Point defects in crystals that contain gold: outward shift of the neighbours, defect formation energy and maximum shift of a host atom

The following 9 point defects in crystals that contain gold are listed with their outward shift of the neighbours, defect formation energy and maximum shift of a host atom, as calculated with r2SCAN in the program VASP.

| crystal | crystal structure | defect | mean outward shift of neighbours (Å) | defect formation energy (eV) | max. shift of a host atom (Å) |
|---|---|---|---|---|---|
| AuPt | R-3m | Au-on-Pt antisite, cell of 32 atoms | 0.02 | 0.074 | 0.030 |
| ScAu3 | P6_3/mmc | Au-on-Sc antisite, cell of 24 atoms | 0.02 | 0.069 | 0.062 |
| BaAu2 | P6/mmm | Ba vacancy, cell of 35 atoms | 0.01 | 3.452 | 0.079 |
| Li2AuGe | F-43m | Au-on-Li antisite (next to 4 Ge and 4 Li), cell of 32 atoms | 0.00 | 1.219 | 0.083 |
| Au2Pb | cubic Laves | Au vacancy, cell of 23 atoms | −0.05 | 0.561 | 0.087 |
| InAgAu3 | P3m1 | In-on-Au antisite (next to 3 Ag, 6 Au and 2 In), cell of 30 atoms | 0.03 | −0.076 | 0.140 |
| MgAu | CsCl type | Mg-on-Au antisite, cell of 32 atoms | 0.11 | −0.324 | 0.155 |
| RbIn6Au4 | P-6m2 | In vacancy (11-fold site), cell of 32 atoms | −0.06 | 1.052 | 0.191 |
| Ga2Au | antifluorite | Au vacancy, cell of 23 atoms | −0.21 | 0.907 | 0.205 |

As a rule, a higher defect formation energy goes with a smaller outward shift of the neighbours, though the pattern is not strict. The trend does not hold everywhere. Compared with the Au vacancy in Ga2Au, the Ba vacancy in BaAu2 has a higher defect formation energy (3.452 eV against 0.907 eV), but its outward shift of the neighbours is larger (0.01 Å against −0.21 Å). The defect formation energy ranges from −0.324 eV for the Mg-on-Au antisite in MgAu to 3.452 eV for the Ba vacancy in BaAu2. The defects are neutral, and their energies are for atoms exchanged with the pure elements.